Crystals of space group P-4m2: Young's modulus, density and bulk modulus

Here are 9 crystals of space group P-4m2 with their Young's modulus, density and bulk modulus. Every value comes from a MACE-MPA-0 calculation in MACE 0.3.16.

| crystal | Young's modulus (GPa) | density (g/cm³) | bulk modulus (GPa) |
|---|---|---|---|
| FeCo2Ni4Pd | 246.0 | 9.12 | 195 |
| Mn2Co3Pt3 | 243.3 | 13.41 | 203 |
| GaInN2 | 150.8 | 6.42 | 121 |
| TaSiC2 | 111.0 | 7.99 | 154 |
| GaAlP2 | 110.7 | 3.16 | 88 |
| SiGe3 | 109.7 | 4.55 | 76 |
| MgCd3Cu8 | 94.1 | 8.12 | 89 |
| AlIn2TlSb4 | 44.0 | 5.64 | 42 |
| MnCdTe2 | 34.4 | 5.04 | 38 |

Mn2Co3Pt3 has the highest density in the table, 13.41 g/cm³, while GaAlP2 has the lowest, 3.16 g/cm³. As the bulk modulus goes up, the density mostly goes up with it. Take GaAlP2 and AlIn2TlSb4: the bulk modulus is higher for GaAlP2 (88 GPa against 42 GPa), but the density is lower (3.16 g/cm³ against 5.64 g/cm³). The bulk modulus barely separates GaAlP2 (88 GPa) from MgCd3Cu8 (89 GPa). The density does: 3.16 g/cm³ against 8.12 g/cm³.